I calculated the ionisation energy and band gap for 16 films with (001) faces with HSE06@PBE, using GPAW 26.7.0, and put the results in the table below. The crystal structures were relaxed beforehand with a different method, PBE.

```
crystal	crystal structure	film	ionisation energy (eV)	band gap (eV)
MgF2(001)	rutile	7.7 Å	9.68	8.09
WPbO4(001)	I4_1/a	9.2 Å	8.15	4.69
SiO2(001)	P4_12_12	8.8 Å	9.50	5.48
ZnAs(001)	Pbca	3.8 Å	5.07	1.60
SnO2(001)	rutile	9.7 Å	7.88	2.02
CaSe(001)	rock salt	14.9 Å	5.39	3.33
KF(001)	rock salt	8.1 Å	7.80	7.08
PbF2(001)	Pnma	3.9 Å	7.85	5.68
KNa2AuO2(001)	Pnnm	5.9 Å	4.37	2.29
BaS(001)	rock salt	12.9 Å	4.89	3.06
WSBr(001)	F-43m	5.0 Å	4.67	1.09
KNaTe(001)	Pnma	9.4 Å	3.99	2.47
Si2Ge(001)	C2/m	13.5 Å, H-capped	4.80	1.37
Rb5H4Cl(001)	I4/mmm	9.3 Å	4.27	3.46
HfSiO4(001)	I4_1/a	10.5 Å	8.76	6.55
NaBr(001)	rock salt	6.0 Å	7.39	5.40
```

At the top end for band gap is MgF2(001) with 8.09 eV. At the bottom is WSBr(001) with 1.09 eV. There is a general tendency for the ionisation energy to be higher where the band gap is larger, with some exceptions. Rb5H4Cl(001) and ZnAs(001) go against it. The band gap of Rb5H4Cl(001) is larger than that of ZnAs(001) (3.46 eV and 1.60 eV), but the ionisation energy of Rb5H4Cl(001) is lower: 4.27 eV compared with 5.07 eV.